Calculated isotopically pure lattice thermal conductivity at 300 K and mean nearest-neighbour distance of crystals of space group Pmm2 that contain phosphorus

The table below lists the calculated isotopically pure lattice thermal conductivity at 300 K and mean nearest-neighbour distance of 10 crystals of space group Pmm2 that contain phosphorus. All values were obtained with PBEsol in the unnamed plane-wave code.

```
crystal	lattice thermal conductivity at 300 K, single isotopes (W/(m K))	mean nearest-neighbour distance (Å)
GaIn5SbP5	12	2.54
GaIn5BiP5	4	2.54
Ga6Sb5P	14	2.55
Al3GaAsP3	38	2.38
Al3InP4	27	2.39
Ga2In2AsP3	26	2.43
GaIn3P4	37	2.45
GaIn5AsP5	22	2.51
In6Sb5P	7	2.73
Al3InAsP3	27	2.41
```

Among these crystals, In6Sb5P has the largest mean nearest-neighbour distance (2.73 Å), while Al3GaAsP3 has the smallest (2.38 Å). When the crystals are compared pairwise, the one with the larger mean nearest-neighbour distance mostly has the lower isotopically pure lattice thermal conductivity at 300 K. Against this trend, Ga6Sb5P has a larger mean nearest-neighbour distance than GaIn5BiP5 (2.55 Å versus 2.54 Å), and still the isotopically pure lattice thermal conductivity at 300 K of Ga6Sb5P is higher: 14 W/(m K) against 4 W/(m K).